**Results for density, maximum atomic spin moment and volume per atom of crystals of three elements**

Calculated values of the density, maximum atomic spin moment and volume per atom are reported here for 6 crystals of three elements. All calculations were carried out in VASP at the PBE level.

\begin{tabular}{lrrrr}
\hline
crystal & structure & density (g/cm³) & max. spin moment of an atom (μB) & volume per atom (Å³) \\
\hline
VBrN & Cmmm & 5.2 & 1.02 & 15.3 \\
Cd3NiS4 & Amm2 & 4.6 & 1.26 & 23.7 \\
InCo2Cu & P3m1 & 8.6 & 1.81 & 14.3 \\
FeSbS4 & Cmmm & 4.1 & 1.97 & 20.5 \\
Mn3IrN & P-4m2 & 10.7 & 2.73 & 11.5 \\
NaCrO2 & R-3m & 4.2 & 2.82 & 10.5 \\
\hline
\end{tabular}

- Where the volume per atom is larger, the maximum atomic spin moment is mostly smaller.
- An exception is found in Cd3NiS4 and VBrN: the volume per atom of Cd3NiS4 is larger (23.7 Å³ against 15.3 Å³), yet its maximum atomic spin moment is larger (1.26 μB against 1.02 μB).
- The volume per atom ranges from 10.5 Å³ for NaCrO2 to 23.7 Å³ for Cd3NiS4.

With PBE, volumes are usually slightly overestimated compared with measurement, and densities are therefore slightly too low.